The table lists mean nearest-neighbour distances for 10 crystals that contain antimony, calculated with PBE in the unnamed code. The atomic mass column is taken from the chemical formula alone.

```
crystal     structure  mean atomic mass (u)  mean nearest-neighbour distance (Å)
Al3B3SbN5        Amm2                    25                                 1.66
NaLiNbSbO6         R3                    34                                 2.01
ScZn2SbO6       Fm-3m                    39                                 2.13
InB3Sb2P2         R3m                    57                                 2.14
Ti2Co2SbAs      P-4m2                    68                                 2.48
ZnGeSb2           R3m                    95                                 2.65
Nb3Sb           Pm-3n                   100                                 2.73
NaScBi2Sb2         Pm                   122                                 3.15
AgAu2Sb2       I4/mmm                   149                                 2.93
Pt4Bi7Sb           R3                   197                                 2.78
```

Crystals with a higher mean atomic mass mostly have a larger mean nearest-neighbour distance as well. Compare Pt4Bi7Sb and NaScBi2Sb2: the mean atomic mass is higher for Pt4Bi7Sb (197 u, against 122 u), but the mean nearest-neighbour distance is smaller (2.78 Å, against 3.15 Å). NaScBi2Sb2 has the largest mean nearest-neighbour distance in the table, 3.15 Å, and Al3B3SbN5 the smallest, 1.66 Å.